# Calculated lattice parameter a, formation energy and electron mean free path at 300 K for crystals of space group P-3m1

Below are lattice parameter a, formation energy and electron mean free path at 300 K of 6 crystals of space group P-3m1. All values were calculated in the unnamed code with r2SCAN.

```
crystal	a (Å)	formation energy (eV/atom)	electron mean free path at 300 K (nm)
Sc2HfN3	3.185	-2.1633	11.75
Sc2ZrN3	3.200	-2.1497	9.54
Sc2TiN3	3.103	-2.1195	6.85
Zr3CN2	3.276	-1.6876	6.02
Ti3CN2	3.015	-1.6732	4.71
Ti3MoGe2	4.475	-0.5365	2.43
```

The order by electron mean free path at 300 K is the exact reverse of the order by formation energy.